What follows is a table of 8 crystals of space group Pmm2 with their density and volume per atom, each value calculated with LDA+U in SIESTA 5.4.2.

| crystal | density (g/cm³) | volume per atom (Å³) |
|---|---|---|
| CaHf2PbO6 | 8.7 | 13.4 |
| Ti2BrN2F | 4.3 | 14.3 |
| ZrTiPb2O6 | 8.2 | 13.2 |
| CrAlCl2O2 | 3.4 | 14.7 |
| ZrTiSnPbO6 | 7.1 | 13.1 |
| WMoO6 | 5.8 | 13.5 |
| VCrCl2O2 | 3.7 | 15.6 |
| TiNiBr2O2 | 4.8 | 17.0 |

The volume per atom and the density broadly run against each other here, so that a larger volume per atom usually comes with a lower density. An example that does not follow the pattern is CaHf2PbO6, whose volume per atom of 13.4 Å³ exceeds the 13.1 Å³ of ZrTiSnPbO6, while the density of CaHf2PbO6 (8.7 g/cm³) is higher than that of ZrTiSnPbO6 (7.1 g/cm³). CaHf2PbO6 is the denser of the two even though its volume per atom is larger, because its atoms are heavier on average, 70.03 u against 56.10 u for ZrTiSnPbO6. Since density is the mean atomic mass divided by the volume per atom, this accounts for it entirely.